For 13 crystals of four elements, the elastic constant C13 and volume per atom were calculated with PET-OMat-S, using UPET, and are summarised in the table.

| crystal | C13 (GPa) | volume per atom (Å³) |
|---|---|---|
| NaAl2AgTe4 (I-4) | 28.9 | 33.234 |
| Zn5HgTe4Se2 (P3m1) | 23.9 | 28.746 |
| LiIn2AgSe4 (I-4) | 30.3 | 28.024 |
| In2BSb2As (I-4m2) | 41.8 | 27.598 |
| InAg2BSe4 (I-4) | 45.5 | 24.148 |
| ZnGeAsP (R3m) | 31.4 | 22.290 |
| CuGeTeSe (P4/mmm) | 27.9 | 21.560 |
| NaLiCu2Te2 (P-3m1) | 14.8 | 21.252 |
| Al2NiAgSn2 (P-6m2) | 41.3 | 19.810 |
| SrNiCuAs2 (I-4m2) | 51.3 | 18.327 |
| MnFe5Co2Pt2 (P4/mmm) | 177.3 | 12.420 |
| AlGaAu2O4 (R-3m) | 86.0 | 11.985 |
| Ta3NbV2N6 (P-6) | 161.7 | 10.906 |

The volume per atom is largest for NaAl2AgTe4, with 33.234 Å³, and smallest for Ta3NbV2N6, with 10.906 Å³. The elastic constant C13 and the volume per atom tend to move in opposite directions, a higher elastic constant C13 usually being accompanied by a smaller volume per atom. One departure from this is found for LiIn2AgSe4 compared with NaLiCu2Te2. The elastic constant C13 is higher for LiIn2AgSe4 (30.3 GPa against 14.8 GPa), but the volume per atom is larger (28.024 Å³ against 21.252 Å³). Among the 4 crystals that contain silver, the volume per atom averages 26.304 Å³, against 19.454 Å³ among the others.